**Calculated defect formation energy, maximum gap near the Fermi level, outward shift of the neighbours and maximum shift of a host atom for point defects in crystals that contain tellurium**

This table covers 7 point defects in crystals that contain tellurium. Their defect formation energy, maximum gap near the Fermi level, outward shift of the neighbours and maximum shift of a host atom come from PBEsol calculations run in GPAW 26.7.0.

| crystal | crystal structure | defect | defect formation energy (eV) | max. gap near the Fermi level (eV) | mean outward shift of neighbours (Å) | max. shift of a host atom (Å) |
|---|---|---|---|---|---|---|
| GeBiSbTe4 | – | Ge vacancy, sheet, cell of 27 atoms | 1.6 | 0.369 | −0.3 | 0.3 |
| GeTe | R3m | Ge-on-Te antisite, +1.6% biaxial strain in the (0001) plane, cell of 32 atoms | 1.4 | 0.280 | −0.2 | 0.3 |
| Ge3TeSeS | Cm | Se-on-Te antisite, cell of 24 atoms | −0.3 | 0.270 | −0.1 | 0.1 |
| Bi3SbTe6 | – | Te-on-Bi antisite (site 1 of 3), sheet, cell of 20 atoms | 1.2 | 0.247 | 0.0 | 0.4 |
| AlGaTe2 | – | Ga-on-Te antisite (next to 3 Ga), sheet, cell of 36 atoms | 2.2 | 0.774 | 0.1 | 0.1 |
| ScSbTe2Se | – | Sb-on-Sc antisite, sheet, cell of 35 atoms | 2.5 | 0.956 | 0.2 | 0.2 |
| GaTe | – | Te-on-Ga antisite (site 2 of 3), sheet, cell of 36 atoms | 1.4 | 0.492 | 0.4 | 0.8 |

In most pairs, the crystal with the larger maximum gap near the Fermi level also has the higher defect formation energy. Compare the Se-on-Te antisite in Ge3TeSeS with the Te-on-Bi antisite in Bi3SbTe6: the maximum gap near the Fermi level is 0.270 eV against 0.247 eV, while the defect formation energy is −0.3 eV against 1.2 eV, so the Se-on-Te antisite in Ge3TeSeS has the lower defect formation energy despite the larger maximum gap near the Fermi level. The Sb-on-Sc antisite in ScSbTe2Se has the highest defect formation energy, 2.5 eV, while the Se-on-Te antisite in Ge3TeSeS has the lowest, −0.3 eV. The 3 crystals that contain germanium have a mean defect formation energy of 0.9 eV, the others one of 1.8 eV.